Computed values for crystals of space group Cm: minimum direct gap and formation energy

The table below gives the minimum direct gap and formation energy of 19 crystals of space group Cm, calculated with PBE in VASP.

\begin{tabular}{lrr}
\hline
crystal & minimum direct gap (eV) & formation energy (eV/atom) \\
\hline
Y2ScAlO6 & 3.82 & -3.2926 \\
NaZrTiBiO6 & 3.19 & -2.4725 \\
Sc3Zn2InO8 & 2.23 & -2.5069 \\
ZnSn5O6 & 1.73 & -1.2474 \\
CsRbAu6S4 & 1.53 & -0.3498 \\
ZnCdGe2O4 & 1.43 & -1.1184 \\
Zn3Cd5S8 & 1.22 & -0.6801 \\
MgPb4Se2S3 & 1.08 & -0.6800 \\
AlIn3P4 & 0.96 & -0.3208 \\
Ga2B3As2N3 & 0.91 & -0.1111 \\
Ga3InAsP3 & 0.74 & -0.3456 \\
CdPb4Te2Se3 & 0.69 & -0.4677 \\
Y2GaBN4 & 0.56 & -0.8529 \\
Cd7Te4Se2S & 0.36 & -0.5152 \\
Zn3HgTe2SeS & 0.34 & -0.4497 \\
Zn2Cd3HgTe6 & 0.30 & -0.3920 \\
Si3Ge5 & 0.21 & 0.0328 \\
LiSbSe2 & 0.19 & -0.6298 \\
In4B3P7 & 0.16 & -0.0252 \\
\hline
\end{tabular}

Where the minimum direct gap is larger, the formation energy is generally lower. CsRbAu6S4 is an exception: its minimum direct gap is larger than that of Y2GaBN4 (1.53 eV against 0.56 eV), yet its formation energy is higher (−0.3498 eV/atom against −0.8529 eV/atom). At 0.0328 eV/atom, the formation energy of Si3Ge5 is the highest in the table. The formation energy of Y2ScAlO6, at −3.2926 eV/atom, is the lowest.

These results say nothing about whether each crystal can be synthesised, and some of the structures exist only in theory.